Using GPAW with PBE, the maximum gap near the Fermi level and distance to the site's neighbours were calculated for 10 mercury-doped crystals, and the results are gathered in the table.

\begin{tabular}{lrrrr}
\hline
crystal & crystal structure & defect & max. gap near the Fermi level (eV) & mean distance to neighbours (Å) \\
\hline
NaF & rock salt & Hg-doped, cell of 32 atoms & 3.153 & 2.548 \\
Al2InN3 & Cmc2\_1 & Hg-doped, cell of 36 atoms & 1.689 & 2.318 \\
Zn2CdS3 & R3 & Hg-doped, cell of 24 atoms & 1.208 & 2.558 \\
GaAlAs2 & I-4m2 & Hg-doped, cell of 32 atoms & 0.268 & 2.634 \\
GaCuSeS & I2\_12\_12\_1 & Hg-doped, cell of 32 atoms & 0.262 & 2.601 \\
AlAs & zinc blende & Hg-doped, cell of 54 atoms & 1.308 & 2.634 \\
Al2Ga3As5 & Imm2 & Hg-doped, cell of 30 atoms & 0.524 & 2.637 \\
AlIn5P6 & Pm & Hg-doped, cell of 24 atoms & 0.592 & 2.561 \\
GaAlP2 & P-4m2 & Hg-doped, cell of 32 atoms & 1.441 & 2.540 \\
LiGaS2 & R3m & Hg-doped, cell of 28 atoms & 0.431 & 2.588 \\
\hline
\end{tabular}

The maximum gap near the Fermi level and the distance to the site's neighbours tend to run counter to each other, with a larger maximum gap near the Fermi level generally accompanied by a smaller distance to the site's neighbours. Not every crystal follows this pattern. Compare Hg-doped Al2Ga3As5 and Hg-doped GaCuSeS, whose maximum gap near the Fermi level values are 0.524 eV and 0.262 eV, respectively. Although the maximum gap near the Fermi level of Hg-doped Al2Ga3As5 is larger, its distance to the site's neighbours (2.637 Å) is larger than that of Hg-doped GaCuSeS (2.601 Å).

The distance to the site's neighbours spans from 2.318 Å for Hg-doped Al2InN3 up to 2.637 Å for Hg-doped Al2Ga3As5. The mean distance to the site's neighbours is 2.635 Å among the 3 crystals that contain arsenic and 2.531 Å among the rest.